The table lists the minimum direct gap and effective electron mass of 6 crystals of space group P4_2/mnm, all calculated with r2SCAN in GPAW 26.7.0.

```
crystal  minimum direct gap (eV)  electron mass (mₑ)
HfNb2O6                     0.36                0.75
In3Ru                       0.77                0.68
Ga3Fe                       0.90                0.94
Ga3Ru                       0.92                0.67
Ga3Os                       1.13                0.58
KNiPS4                      1.26                1.05
```

At the top of the minimum direct gap range stands KNiPS4 with 1.26 eV. At the bottom stands HfNb2O6 with 0.36 eV. Knowing the minimum direct gap of a crystal here says little about its effective electron mass.